Table of density and volume per atom for crystals of space group P-3m1

The table below lists the density and volume per atom of 7 crystals of space group P-3m1, as calculated with PBE in VASP 6.6.1. Mean atomic masses were derived from the formulas and are not outputs of the calculations.

```
crystal     density (g/cm³)  volume per atom (Å³)  mean atomic mass (u)
Cs4TaBiF12             4.48                  23.7                 63.86
LiNbO2                 4.97                  11.0                 32.96
Y4AlGaN6               5.78                  12.8                 44.70
LaYO3                  6.04                  15.2                 55.16
NiCu                   8.89                  11.4                 61.12
Ni3AuSn2              11.03                  15.3                101.74
Hf4CS2N               11.38                  14.7                100.51
```

The volumes per atom roughly follow the mean atomic masses, with the larger volumes per atom found mostly among the crystals of higher mean atomic mass. This does not hold for NiCu compared with Y4AlGaN6. With a higher mean atomic mass, 61.12 u versus 44.70 u, NiCu nonetheless has a smaller volume per atom, 11.4 Å³ versus 12.8 Å³. The smallest volume per atom was calculated for LiNbO2, 11.0 Å³, whereas Cs4TaBiF12 reaches the largest volume per atom in the set, 23.7 Å³.